Crystals with the rutile structure: density, bulk modulus and lattice parameter c

These 6 crystals with the rutile structure are listed with their density, bulk modulus and lattice parameter c, which we calculated with MACE-MPA-0+D3(BJ) in MACE 0.3.16.

| crystal | density (g/cm³) | bulk modulus (GPa) | c (Å) |
|---|---|---|---|
| SiO2 | 4.16 | 296 | 2.6898 |
| TiO2 | 4.22 | 208 | 2.9564 |
| SeI2 | 4.53 | 13 | 3.8214 |
| GeO2 | 6.06 | 215 | 2.9003 |
| SnO2 | 6.77 | 183 | 3.2181 |
| HfO2 | 9.27 | 218 | 3.2160 |

Crystals with a higher bulk modulus tend to have a smaller lattice parameter c, though not in every case. HfO2 breaks this: its bulk modulus is higher than that of TiO2, 218 GPa against 208 GPa, yet its lattice parameter c is larger, 3.2160 Å against 2.9564 Å.